The table lists the work function, density of states near the Fermi level and mean nearest-neighbour distance of 10 films with (001) faces, calculated with PBE in SIESTA.

| crystal | crystal structure | film | work function (eV) | DOS within 0.2 eV of the Fermi level (states/eV per atom) | mean nearest-neighbour distance (Å) |
|---|---|---|---|---|---|
| AuPt3(001) | C2/c | 9.1 Å | 5.540 | 1.3 | 2.7636 |
| PdF2(001) | rutile | 8.7 Å | 5.534 | 0.8 | 2.0454 |
| Pd3Pt2(001) | – | 10 Å, Pt at the surface | 5.461 | 2.2 | 2.7604 |
| Pd(001) | – | 10 Å, Pd at the surface | 4.908 | 2.2 | 2.7696 |
| LiO2(001) | Pnnm | 6.6 Å | 4.667 | 0.8 | 1.5757 |
| TaW2(001) | Fmmm | 13.5 Å | 4.439 | 0.6 | 2.7390 |
| Fe5Ni7Ru2(001) | – | 9 Å, Ru at the surface | 4.142 | 1.2 | 2.4592 |
| NbC(001) | rock salt | 13.4 Å | 3.547 | 0.3 | 2.1865 |
| SrLaI4(001) | – | 9 Å, I at the surface | 2.105 | 0.7 | 3.2901 |
| BaSi(001) | Cmcm | 12.5 Å | 1.903 | 0.4 | 2.9167 |

AuPt3(001) has the largest work function in the table (5.540 eV), and BaSi(001) has the smallest work function (1.903 eV). A larger work function tends to come with a higher density of states near the Fermi level. The trend does not always hold. PdF2(001) has a larger work function than Pd(001) (5.534 eV against 4.908 eV), yet its density of states near the Fermi level is lower: 0.8 states/eV per atom compared with 2.2 states/eV per atom.